**Volume per atom and density of states near the Fermi level of crystals that contain hafnium**

Using GPAW with MS2, we obtained the volume per atom and density of states near the Fermi level of 13 crystals that contain hafnium, listed in the table below. No calculation was needed for the mean atomic mass, which follows from the formula.

| crystal | structure | volume per atom (Å³) | DOS within 0.2 eV of the Fermi level (states/eV per atom) | mean atomic mass (u) |
|---|---|---|---|---|
| HfB2 | P6/mmm | 9.75 | 0.10 | 66.70 |
| HfN | rock salt | 11.46 | 0.30 | 96.25 |
| HfC | rock salt | 12.35 | 0.13 | 95.25 |
| HfTa4NbC4 | C2/m | 12.85 | 0.31 | 104.32 |
| HfC | NiAs type | 13.04 | 0.22 | 95.25 |
| HfNi2Sn | Heusler | 14.83 | 0.51 | 103.65 |
| Hf2CoNi2Si4 | Imm2 | 15.19 | 0.63 | 71.74 |
| HfRu | CsCl type | 16.59 | 0.20 | 139.78 |
| Hf2CoPt2Si4 | Imm2 | 16.71 | 0.53 | 102.05 |
| HfIr | P4/mmm | 16.90 | 0.72 | 185.36 |
| HfPt2Sn | Heusler | 17.63 | 0.49 | 171.84 |
| HfMo | CsCl type | 17.80 | 1.78 | 137.22 |
| HfAl | Cmcm | 18.55 | 0.54 | 102.74 |

Of all entries, HfMo has the highest density of states near the Fermi level, 1.78 states/eV per atom, and HfB2 the lowest, 0.10 states/eV per atom. In most pairs of crystals, the one with the higher density of states near the Fermi level also has the larger volume per atom.

An exception appears between Hf2CoNi2Si4 (density of states near the Fermi level 0.63 states/eV per atom, volume per atom 15.19 Å³) and HfPt2Sn (density of states near the Fermi level 0.49 states/eV per atom, volume per atom 17.63 Å³). The density of states near the Fermi level is higher for Hf2CoNi2Si4, but its volume per atom is smaller. A further exception is HfTa4NbC4: its density of states near the Fermi level of 0.31 states/eV per atom is higher than the 0.20 states/eV per atom of HfRu, yet its volume per atom (12.85 Å³) is smaller than that of HfRu (16.59 Å³).

It remains open from these calculations whether all of the crystals can be made, since some exist only on paper.